The values of elastic constant C12, elastic constant C11 and volume per atom in the table come from SCAN calculations in VASP on 10 crystals with the fcc structure.

| crystal | C12 (GPa) | C11 (GPa) | volume per atom (Å³) |
|---|---|---|---|
| Fe | 276.2 | 502.69 | 9.84 |
| Ni | 205.8 | 346.63 | 10.33 |
| Cu | 143.3 | 219.55 | 11.27 |
| Ir | 252.2 | 714.81 | 13.58 |
| Pd | 183.4 | 227.68 | 14.76 |
| Pt | 269.6 | 345.37 | 14.79 |
| Al | 65.1 | 108.62 | 16.05 |
| Ag | 98.1 | 138.86 | 16.94 |
| Au | 162.1 | 179.33 | 17.08 |
| Zr | 76.4 | 114.47 | 23.20 |

Where the volume per atom is larger, the elastic constant C11 is usually lower. One exception involves Ir and Ni. The volume per atom of Ir is larger (13.58 Å³ against 10.33 Å³), but its elastic constant C11 is higher (714.81 GPa against 346.63 GPa). The table places Zr at the top in volume per atom, with 23.20 Å³, and Fe at the bottom, with 9.84 Å³.